### Computed values of net spin moment per atom and density of states near the Fermi level for films with (110) faces

This table holds calculated net spin moment per atom and density of states near the Fermi level for 15 films with (110) faces. I ran the calculations in FLEUR MaX-R8.1 at the PBE level. The crystal structures come from an earlier relaxation with PBEsol.

| crystal | crystal structure | film | net moment per atom (μB) | DOS within 0.2 eV of the Fermi level (states/eV per atom) |
|---|---|---|---|---|
| CoPt(110) | P4/mmm | 11.3 Å | 1.14 | 1.308 |
| Ti2W3(110) | – | 11 Å, Ti at the surface | 0.00 | 1.283 |
| Fe2Ni3Ru(110) | – | 10 Å, Ru at the surface | 1.34 | 1.110 |
| Co2Pd(110) | – | 7 Å, Pd at the surface | 1.32 | 1.061 |
| Fe(110) | bcc | 11.8 Å | 2.22 | 1.040 |
| Mn2Ni5W3(110) | – | 9 Å, Mn at the surface | 0.72 | 0.971 |
| MnCoNiPd(110) | Pmm2 | 8.5 Å | 1.61 | 0.926 |
| FeNi(110) | P4/mmm | 8.7 Å | 1.68 | 0.852 |
| Mn2ZnAl(110) | P4/mmm | 7.7 Å | 1.34 | 0.837 |
| MnFe2Ni3(110) | – | 10 Å, Mn at the surface | 1.82 | 0.801 |
| MnZn(110) | CsCl type | 12.5 Å | 1.53 | 0.739 |
| In2Fe3Rh5(110) | – | 10 Å, In at the surface | 1.30 | 0.702 |
| HfGaCo2(110) | – | 9 Å, Ga at the surface | 0.34 | 0.629 |
| MnRh2Ge(110) | Heusler | 8.5 Å | 1.07 | 0.585 |
| FeNi2SiGe2(110) | – | 8 Å, Fe at the surface | 0.51 | 0.563 |

The net spin moment per atom of Fe(110), 2.22 μB, is the largest in the table, and that of Ti2W3(110), 0.00 μB, is the smallest. I see no clear relation between the density of states near the Fermi level and the net spin moment per atom in this table.